## Maximum shift of a host atom, defect formation energy and density of states near the Fermi level in nitrogen interstitials in crystals that contain antimony

The maximum shift of a host atom, defect formation energy and density of states near the Fermi level of 6 nitrogen interstitials in crystals that contain antimony were calculated with PBEsol, using VASP 6.6.1, and are collected in the table.

| crystal | crystal structure | defect | max. shift of a host atom (Å) | defect formation energy (eV) | DOS within 0.4 eV of the Fermi level (states/eV per atom) |
|---|---|---|---|---|---|
| Mg14SiSb | P-6m2 | N interstitial, cell of 33 atoms | 0.14 | -1.661 | 0.37 |
| Mg4InSb | R-3m | N interstitial, cell of 25 atoms | 2.06 | -0.252 | 0.24 |
| GaBSbN | P3m1 | N interstitial, cell of 37 atoms | 0.62 | 0.299 | 0.15 |
| Sb | R-3m | N interstitial, −2% biaxial strain in the (0001) plane, cell of 33 atoms | 0.67 | 1.746 | 0.31 |
| PdSbSe | P2_13 | N interstitial, cell of 25 atoms | 0.34 | 2.753 | 0.41 |
| Au5Sb | R32 | N interstitial, cell of 25 atoms | 0.36 | 2.916 | 0.32 |

In most cases, the density of states near the Fermi level is lower where the maximum shift of a host atom is larger. The N interstitial in Mg4InSb and the N interstitial in GaBSbN depart from this tendency. The N interstitial in Mg4InSb has the larger maximum shift of a host atom (2.06 Å against 0.62 Å), yet its density of states near the Fermi level (0.24 states/eV per atom) is higher than that of the N interstitial in GaBSbN (0.15 states/eV per atom). With 0.41 states/eV per atom, the N interstitial in PdSbSe shows the highest density of states near the Fermi level of the crystals listed, whereas the N interstitial in GaBSbN shows the lowest density of states near the Fermi level, 0.15 states/eV per atom. The energies given are for neutral defects, where atoms are exchanged with the pure elements.